Table of volume per atom, density, estimated Vickers hardness and maximum zone-centre phonon frequency without LO shift: elemental crystals

Calculated values of volume per atom, density, estimated Vickers hardness and maximum zone-centre phonon frequency without LO shift are given below for 7 elemental crystals. All calculations used r2SCAN and were run in GPAW.

```
crystal  structure  volume per atom (Å³)  density (g/cm³)  estimated Vickers hardness (GPa)  max. phonon at Γ, no LO shift (cm⁻¹)
Sn         diamond                 35.17            5.605                                 4                                 189.9
Ge         diamond                 22.88            5.272                                 8                                 299.9
Si            Ia-3                 18.43            2.531                                11                                 457.1
Si         diamond                 20.23            2.306                                10                                 518.3
Si            C2/m                 21.01            2.220                                 9                                 542.0
C          diamond                  5.62            3.546                                83                                1322.0
C         P6_3/mmc                  5.66            3.526                                84                                1328.7
```

Broadly, volume per atom and estimated Vickers hardness move in opposite directions: where the volume per atom is larger, the estimated Vickers hardness is usually lower. This does not hold for every pair. C (P6_3/mmc) has the larger volume per atom (5.66 Å³ against 5.62 Å³ for C (diamond)), yet its estimated Vickers hardness is higher: 84 GPa against 83 GPa. The 3 crystals that contain silicon have a mean estimated Vickers hardness of 10 GPa, against 45 GPa for the remainder. The highest estimated Vickers hardness belongs to C (P6_3/mmc) (84 GPa) and the lowest to Sn (4 GPa).